For this exercise we computed the band gaps of 11 crystals that contain lead with PBE, using SIESTA 5.4.2, and collected the results in the following table. The crystal structures used here had been relaxed beforehand with r2SCAN. Keep in mind that the mean atomic mass needs no calculation at all: the formula alone determines it.

| crystal | mean atomic mass (u) | band gap (eV) |
|---|---|---|
| Sr2Ti3PbO9 (P4/mmm) | 45 | 1.854 |
| GePbCO (P3m1) | 77 | 0.000 |
| ScNbPb2O6 (P4/mmm) | 65 | 1.397 |
| ZrTi2Pb3O9 (Pmm2) | 64 | 2.097 |
| SrAl2PbO6 (P4/mmm) | 44 | 0.000 |
| Ca4SnPbO8 (P2/m) | 44 | 2.078 |
| SnPb4Te2S3 (I4mm) | 130 | 0.159 |
| VPbO3 (P4mm) | 61 | 0.383 |
| Ba2TiPbO6 (Amm2) | 63 | 0.570 |
| SrTi2PbO6 (I-42m) | 49 | 1.932 |
| MgWPb2O6 (Fm-3m) | 72 | 2.411 |

If you compare the mean atomic mass with the band gap, you will not find a consistent pattern in this table. ZrTi2Pb3O9 and Ba2TiPbO6 have nearly equal mean atomic masses, 64 u and 63 u, yet quite different band gaps, 2.097 eV and 0.570 eV.